For this table we took 12 crystals of four elements and ran r2SCAN calculations in VASP to get their band gap on the k-point mesh and net spin moment per atom. The structures we used had already been relaxed with PBE+U, a different method from the one used here. A gap below 0.1 eV counts as zero. The mean atomic mass was simply worked out from each formula and was not part of the calculated results.

| crystal | structure | gap on the k-point mesh (eV) | net moment per atom (μB) | mean atomic mass (u) |
|---|---|---|---|---|
| FeNiAg2O4 | C2/c | 0.0 | 0.418 | 49.28 |
| Ba3Sr2Cr5O15 | Cmmm | 0.0 | 0.400 | 43.49 |
| MnZnNiO4 | P4_322 | 1.0 | 0.143 | 34.72 |
| Cs2Cr3CuF12 | R-3m | 0.0 | 0.531 | 39.63 |
| Ti2Mn2FeO8 | Cmce | 0.0 | 0.308 | 29.96 |
| LiVCoO4 | Imma | 1.1 | 0.000 | 25.83 |
| Ba2V2AgO6 | I4/mmm | 0.0 | 0.000 | 52.76 |
| KNaMnF5 | C2/m | 0.2 | 0.500 | 26.50 |
| Cs2Cr3AgF12 | R-3m | 1.6 | 0.500 | 42.09 |
| YCo3Ni4O12 | Im-3 | 0.0 | 0.100 | 34.62 |
| LiV2CuO6 | C2/c | 0.6 | 0.000 | 26.84 |
| V4Mn3TlO12 | Im-3 | 0.0 | 0.900 | 38.25 |

We grouped together the 3 crystals that contain fluorine. Their net spin moment per atom averaged 0.510 μB, while the other crystals averaged 0.252 μB. Knowing the net spin moment per atom of a crystal in this set told us little about its mean atomic mass.